I calculated the distance to the site's neighbours and substitution energy of 12 point defects in crystals that contain nitrogen with MACE-MPA-0+D3(BJ) in MACE 0.3.16, and the table below lists the results.

| crystal | crystal structure | defect | mean distance to neighbours (Å) | substitution energy (eV) |
|---|---|---|---|---|
| ScAlN2 | R-3m | Hg-doped, cell of 32 atoms | 2.2725 | 6.846 |
| GaN | zinc blende | Pb-doped, cell of 54 atoms | 2.1648 | 3.721 |
| TiSi5N8 | Pm | S-doped, cell of 28 atoms | 2.1671 | 2.181 |
| YSc3Al2N6 | C2 | Mg-doped, cell of 36 atoms | 2.2679 | 0.538 |
| TiIN | Pmmn | Br-doped, cell of 24 atoms | 2.6208 | −0.502 |
| ZrCdN2 | R-3m | S-doped, cell of 28 atoms | 2.6160 | −0.506 |
| ScAlGaN3 | P3m1 | Si-doped, cell of 36 atoms | 1.7896 | −1.251 |
| GeSnN2 | Ima2 | Al-doped, cell of 32 atoms | 1.9399 | −1.282 |
| BN | – | O-doped, sheet, cell of 32 atoms | 1.4736 | −1.450 |
| Al2GaN3 | I4/mmm | O-doped, cell of 30 atoms | 2.1281 | −2.340 |
| ScInN2 | R-3m | O-doped, +1.2% biaxial strain in the (0001) plane, cell of 28 atoms | 2.3532 | −2.554 |
| Sc4InN5 | C2/m | O-doped, cell of 30 atoms | 2.2933 | −3.018 |

In these crystals the distance to the site's neighbours and the substitution energy look unrelated. Similar distance to the site's neighbours, different substitution energy: Hg-doped ScAlN2 has 2.2725 Å and 6.846 eV, Mg-doped YSc3Al2N6 has 2.2679 Å and 0.538 eV. Defect energies are for neutral defects, with atoms exchanged with the pure elements.